# Table of surface energy and mean nearest-neighbour distance: films with (110) faces

Here you will find 9 films with (110) faces together with their surface energy and mean nearest-neighbour distance. Every value comes from a MACE-MPA-0 calculation run in MACE.

| crystal | crystal structure | film | surface energy (J/m²) | mean nearest-neighbour distance (Å) |
|---|---|---|---|---|
| NaBi(110) | P4/mmm | 12.0 Å | 0.27 | 3.363 |
| InTl(110) | Imma | 8.4 Å | 0.25 | 3.347 |
| YAg(110) | CsCl type | 10.1 Å | 0.94 | 3.066 |
| LiPd2Sb(110) | Heusler | 6.8 Å | 0.69 | 2.644 |
| Ga2RhRu(110) | Heusler | 8.5 Å | 1.59 | 2.578 |
| MnNi2Sn(110) | Heusler | 8.6 Å | 1.28 | 2.554 |
| Ni2Cu3(110) | I4/mmm | 5.3 Å | 1.71 | 2.473 |
| Zn2GaNi3(110) | P4/mmm | 7.9 Å | 1.39 | 2.458 |
| ZnO(110) | zinc blende | 9.7 Å | 0.94 | 1.958 |

On the whole, mean nearest-neighbour distance and surface energy move in opposite directions here: a larger mean nearest-neighbour distance usually comes with a lower surface energy. The trend does not hold for Ga2RhRu(110) and ZnO(110). Ga2RhRu(110) has a larger mean nearest-neighbour distance than ZnO(110) (2.578 Å and 1.958 Å). Its surface energy of 1.59 J/m² is still higher than the 0.94 J/m² of ZnO(110). If you sort by mean nearest-neighbour distance, NaBi(110) comes out on top with 3.363 Å, while ZnO(110) sits at the bottom with 1.958 Å.